This table collects calculated elastic constant C11, elastic constant C44 and Young's modulus for 15 crystals of space group R3. All values come from PBE calculations carried out in VASP 6.6.1.

```
crystal     C11 (GPa)  C44 (GPa)  Young's modulus (GPa)
Ag6MoSiO8        52.9      13.39                   30.4
LiNbMoO6        113.0      11.97                   62.1
ZnCdGe2O6       275.4      19.58                  112.2
MgTiGeSnO6      231.9      44.47                  142.2
MgCdSn2O6       256.0      43.10                  148.3
Ti2GaCuO6       298.7      40.26                  156.0
ScIn3O6         265.4      61.07                  167.4
Sc2AlBiO6       275.3      65.17                  170.0
LaSc3O6         270.6      64.31                  174.9
Cd2GeSnO6       296.6      70.43                  191.7
Li2SnTeO6       227.9      98.66                  211.9
Al3BiO6         334.6      73.53                  223.7
ScAl2BiO6       325.7      80.27                  223.8
Li2TaSbO6       254.4     119.03                  245.7
AlGa3O6         372.6      81.05                  253.2
```

No crystal in the table exceeds the Young's modulus of AlGa3O6, which is 253.2 GPa, and none falls below that of Ag6MoSiO8, which is 30.4 GPa. A higher Young's modulus generally goes with a higher elastic constant C44 in this table, with some exceptions.

Compared with MgTiGeSnO6, Ti2GaCuO6 has the higher Young's modulus (156.0 GPa against 142.2 GPa) and yet the lower elastic constant C44 (40.26 GPa against 44.47 GPa). Crystals that contain aluminium, 4 in number, show a mean Young's modulus of 217.7 GPa, compared with 149.3 GPa for the rest.